## Crystals of space group P4/mmm: volume per atom and formation energy

The table lists the volume per atom and formation energy of 12 crystals of space group P4/mmm, calculated with LDA in VASP 6.6.1.

```
crystal,volume per atom (Å³),formation energy (eV/atom)
Mn6ZnInN2,10.47,-0.3478
HfTaN2,10.70,-1.7512
La2TiRuO6,11.74,-3.0755
BaSrTi2O6,11.96,-3.5591
Ga2CoRu,12.14,-0.3537
NbAl5Ni4,12.34,-0.6410
Al4Ni2CuAg,12.65,-0.3953
Ca2TaSnO6,12.65,-2.7613
Al4Ni2AgIr,12.94,-0.5594
MgPt2W,15.03,-0.5386
LaYBi2Se4,26.49,-0.9904
Ba6GeSnO2,30.26,-1.5056
```

Ba6GeSnO2 has the largest volume per atom in the table (30.26 Å³), and Mn6ZnInN2 has the smallest (10.47 Å³). Knowing the formation energy of a crystal in this table says little about its volume per atom.

With LDA, volumes usually come out slightly too small and densities slightly too large.